Consider the following 7 films that contain fluorine. Their surface energy and band gap were calculated using Quantum ESPRESSO at the PBEsol level, and the results are given in the table.

| crystal | crystal structure | film | surface energy (J/m²) | band gap (eV) |
|---|---|---|---|---|
| NbSbF(11-20) | R3m | 6.1 Å | 0.313 | 0.0 |
| PdF2(100) | P4_2/mnm | 7.2 Å | 0.488 | 0.0 |
| LiSbBr2F2(100) | Pmn2_1 | 5.9 Å | 0.211 | 2.3 |
| SnF2(001) | P2_12_12_1 | 16.5 Å | 0.184 | 3.4 |
| CsKF2(110) | P4/mmm | 11.4 Å | 0.088 | 4.5 |
| CsScF4(100) | I-4m2 | 12.2 Å | −0.107 | 5.5 |
| NaMgF3(001) | Pnma | 10.7 Å | 0.673 | 5.9 |

Setting the band gap against the surface energy, we find no consistent pattern in these crystals.